This table collects calculated bulk modulus, maximum zone-centre phonon frequency without LO shift and mean nearest-neighbour distance for 8 crystals that contain antimony, obtained with PBE in VASP 6.6.1.

```
crystal        structure  bulk modulus (GPa)  max. phonon at Γ, no LO shift (cm⁻¹)  mean nearest-neighbour distance (Å)
La4SbP3            Pm-3m                66.5                                183.56                                 3.09
AlIn2SbAs2         I-4m2                48.8                                315.98                                 2.64
Ga5SbP4             Imm2                67.8                                360.72                                 2.41
Al3Sb2As            Imm2                54.3                                332.41                                 2.56
TaSbO5                Pm               177.3                                859.01                                 1.94
BSb          zinc blende                98.4                                585.72                                 2.29
AlIn2Sb2P           P3m1                46.2                                310.63                                 2.65
SrCuSb      half-Heusler                45.9                                148.55                                 2.95
```

The mean nearest-neighbour distance ranges from 1.94 Å for TaSbO5 to 3.09 Å for La4SbP3. As a tendency, maximum zone-centre phonon frequency without LO shift and mean nearest-neighbour distance move in opposite directions across these crystals. Compare La4SbP3 and SrCuSb: the maximum zone-centre phonon frequency without LO shift is 183.56 cm⁻¹ for La4SbP3 and 148.55 cm⁻¹ for SrCuSb, yet the mean nearest-neighbour distance of La4SbP3, 3.09 Å, is larger than that of SrCuSb, 2.95 Å.